Films with (010) faces: electron affinity, ionisation energy and minimum direct gap

All values in the following table come from TPSS calculations in VASP and give the electron affinity, ionisation energy and minimum direct gap of 11 films with (010) faces. Before these calculations, all structures were relaxed with r2SCAN.

```json
[
  {"crystal": "RbK2Cl3(010)", "crystal structure": "Immm", "film": "9.5 Å", "electron affinity (eV)": 0.9, "ionisation energy (eV)": 6.2, "minimum direct gap (eV)": 5.218},
  {"crystal": "Li5AlO4(010)", "crystal structure": "Pmmn", "film": "6.4 Å", "electron affinity (eV)": 1.4, "ionisation energy (eV)": 4.7, "minimum direct gap (eV)": 3.308},
  {"crystal": "CaLiN(010)", "crystal structure": "Pnma", "film": "7.3 Å", "electron affinity (eV)": 2.1, "ionisation energy (eV)": 2.9, "minimum direct gap (eV)": 0.969},
  {"crystal": "Pb5Se2S3(010)", "crystal structure": "Immm", "film": "12.2 Å", "electron affinity (eV)": 3.1, "ionisation energy (eV)": 4.4, "minimum direct gap (eV)": 1.339},
  {"crystal": "In3SbAsP(010)", "crystal structure": "Imm2", "film": "4.4 Å", "electron affinity (eV)": 3.7, "ionisation energy (eV)": 4.8, "minimum direct gap (eV)": 1.095},
  {"crystal": "CdSb(010)", "crystal structure": "Pbca", "film": "8.3 Å", "electron affinity (eV)": 3.7, "ionisation energy (eV)": 4.5, "minimum direct gap (eV)": 0.961},
  {"crystal": "MgZn2Se3(010)", "crystal structure": "Imm2", "film": "12.2 Å", "electron affinity (eV)": 3.9, "ionisation energy (eV)": 6.1, "minimum direct gap (eV)": 2.219},
  {"crystal": "Cd2TeSe(010)", "crystal structure": "Pmn2_1", "film": "8.9 Å", "electron affinity (eV)": 4.0, "ionisation energy (eV)": 5.5, "minimum direct gap (eV)": 1.488},
  {"crystal": "Al2InSb3(010)", "crystal structure": "Imm2", "film": "13.3 Å", "electron affinity (eV)": 4.1, "ionisation energy (eV)": 4.7, "minimum direct gap (eV)": 1.282},
  {"crystal": "Cd3SeS2(010)", "crystal structure": "Imm2", "film": "12.6 Å", "electron affinity (eV)": 4.3, "ionisation energy (eV)": 5.8, "minimum direct gap (eV)": 1.450},
  {"crystal": "GeSnO4(010)", "crystal structure": "Cmmm", "film": "6.6 Å", "electron affinity (eV)": 6.1, "ionisation energy (eV)": 7.7, "minimum direct gap (eV)": 1.594}
]
```

The minimum direct gap and the ionisation energy broadly move together here, with a larger minimum direct gap typically paired with a higher ionisation energy. One exception to this is Li5AlO4(010), which has a larger minimum direct gap than Cd3SeS2(010) (3.308 eV against 1.450 eV), yet its ionisation energy of 4.7 eV is lower than the 5.8 eV of Cd3SeS2(010). Of all the crystals in the table, RbK2Cl3(010) has the largest minimum direct gap at 5.218 eV, while CdSb(010) has the smallest at 0.961 eV.